### Crystals that contain barium: band gap and effective hole mass

We calculate the band gap and effective hole mass of 16 crystals that contain barium. We use rev-vdW-DF2 and run the calculations in CP2K 2026.2. The table below shows the results. Mean atomic mass is a property of the formula. It is not an output of the calculations.

```
crystal    structure  band gap (eV)  hole mass (mₑ)  mean atomic mass (u)
Ba3Te2Se       P-6m2           1.73             0.4                124.36
Ba2Bi2Se5      P-3m1           0.45             0.5                120.83
BaLiBi         P-6m2           0.35             0.1                117.75
BaCdTeO         Cmcm           0.77             0.3                 98.33
BaPbO2          Pma2           1.72             0.4                 94.13
BaSe3         P4/mbm           0.79             0.6                 93.56
BaLiSb         P-6m2           0.61             0.2                 88.68
BaGeBr4       P4/nmm           2.29             0.9                 88.26
BaCdAsF       P4/nmm           1.02             0.4                 85.92
BaMg2Sb2       P-3m1           0.98             0.2                 85.89
BaYSe2F       P4/mmm           1.46             0.4                 80.64
K3BaSe2Br     P4/mmm           0.60             0.5                 70.35
BaZn2P2        P-3m1           0.39             0.2                 66.01
BaGeCl4       P4/nmm           2.96             1.8                 58.63
BaGeF4        P4/nmm           4.01             2.2                 47.66
BaTiO3          P4mm           1.72             1.2                 46.64
```

The table shows a trend. The band gap is usually larger in crystals whose effective hole mass is larger. An exception is Ba2Bi2Se5 against BaMg2Sb2: Ba2Bi2Se5 has the larger effective hole mass of the two (0.5 mₑ against 0.2 mₑ), yet its band gap of 0.45 eV is smaller than that of BaMg2Sb2 (0.98 eV).

At the top of the band gap scale stands BaGeF4, with 4.01 eV. At the bottom stands BaLiBi, with 0.35 eV. Group the crystals. Those that contain germanium (3 of them) average 3.09 eV in band gap. The remaining ones average 0.97 eV.